### Films with (100) faces compared by surface energy, density of states near the Fermi level and work function

This table covers 8 films with (100) faces and gives surface energy, density of states near the Fermi level and work function for each. The values come from PBEsol calculations run in Quantum ESPRESSO.

| crystal | crystal structure | film | surface energy (J/m²) | DOS within 0.2 eV of the Fermi level (states/eV per atom) | work function (eV) |
|---|---|---|---|---|---|
| In4NiAg(100) | I422 | 13.3 Å | 0.71 | 0.5 | 4.03 |
| NiB(100) | Cmcm | 4.3 Å | 2.86 | 0.6 | 4.94 |
| Hf4N3(100) | I4/mmm | 9.0 Å | 1.79 | 0.6 | 2.86 |
| Sr2AlPd2(100) | Fdd2 | 5.1 Å | 0.95 | 0.6 | 2.89 |
| CoNiB2(100) | C2/m | 7.2 Å | 2.50 | 0.6 | 5.16 |
| TaWSi4(100) | Cmmm | 4.6 Å | 2.37 | 0.8 | 4.50 |
| Ca2Pd2Ge(100) | Fdd2 | 4.9 Å | 1.23 | 0.8 | 3.42 |
| CoPd(100) | Pmmn | 5.3 Å | 2.15 | 1.0 | 4.65 |

- No crystal in the table exceeds CoNiB2(100) in work function, at 5.16 eV. None falls below Hf4N3(100), at 2.86 eV.
- Surface energy and work function go together, as a rule. A higher surface energy mostly comes with a larger work function.
- Hf4N3(100) and In4NiAg(100) go against this. Hf4N3(100) has the higher surface energy (1.79 J/m² against 0.71 J/m²) but the smaller work function (2.86 eV against 4.03 eV).
- The crystals that contain nickel, 3 of them, have a mean work function of 4.71 eV. For those that do not, it is 3.66 eV.